## Films with (11-20) faces: density of states near the Fermi level and work function

Here we look at 8 films with (11-20) faces. Their density of states near the Fermi level and work function were calculated with optB86b-vdW, using VASP, and are collected in the table. A relaxation with PBE preceded these calculations and provided the crystal structures.

```
crystal,crystal structure,film,DOS within 0.2 eV of the Fermi level (states/eV per atom),work function (eV)
ZrAl(11-20),WC type,9.2 Å,0.81,3.298
TaNbC2(11-20),R-3m,9.5 Å,0.41,4.154
Li2ZnSi3(11-20),P3m1,6.1 Å,0.37,4.513
CoCu(11-20),WC type,3.7 Å,1.16,4.671
CdSnTe2(11-20),R-3m,6.7 Å,0.34,4.757
MoP(11-20),WC type,6.5 Å,0.79,4.761
CoNiAs2(11-20),P-3m1,3.6 Å,0.49,4.945
VB2(11-20),P6/mmm,9.0 Å,0.45,5.363
```

Comparing the work function and the density of states near the Fermi level column, we find no clear trend between them. Looking down the density of states near the Fermi level column, the largest value belongs to CoCu(11-20) (1.16 states/eV per atom) and the smallest to CdSnTe2(11-20) (0.34 states/eV per atom).